Calculations with SevenNet-0 in SevenNet gave the distance to the site's neighbours and change in volume per atom shown here for 8 point defects in crystals that contain nitrogen.

<table>
<tr><th>crystal</th><th>crystal structure</th><th>defect</th><th>mean distance to neighbours (Å)</th><th>change in volume (%)</th></tr>
<tr><td>Si3N4</td><td>I-43d</td><td>3.12% C</td><td>1.758</td><td>0.530</td></tr>
<tr><td>AlBPN</td><td>P3m1</td><td>Ge-doped, cell of 36 atoms</td><td>2.192</td><td>2.446</td></tr>
<tr><td>Nb2MoN3</td><td>P-6m2</td><td>Ta-doped, cell of 24 atoms</td><td>2.225</td><td>-0.097</td></tr>
<tr><td>ZrHfN2</td><td>P-3m1</td><td>11.1% Ta</td><td>2.282</td><td>-0.450</td></tr>
<tr><td>Nb3V2CN4</td><td>Amm2</td><td>12.5% B</td><td>2.288</td><td>2.473</td></tr>
<tr><td>TaNb2N3</td><td>Amm2</td><td>6.67% S</td><td>2.393</td><td>2.634</td></tr>
<tr><td>Zr3CN2</td><td>C2/m</td><td>P-doped, cell of 24 atoms</td><td>2.474</td><td>3.161</td></tr>
<tr><td>InN</td><td>rock salt</td><td>6.25% Si</td><td>2.550</td><td>5.356</td></tr>
</table>

ZrHfN2 with 11.1% Ta has the smallest change in volume per atom in the table, at -0.450 %. The largest change in volume per atom, 5.356 %, is found for InN with 6.25% Si. Where the change in volume per atom is larger, the distance to the site's neighbours is mostly larger as well. Against the trend, Si3N4 with 3.12% C, although its change in volume per atom (0.530 %) is larger than that of ZrHfN2 with 11.1% Ta (-0.450 %), has a distance to the site's neighbours of 1.758 Å, which is smaller than the 2.282 Å of ZrHfN2 with 11.1% Ta.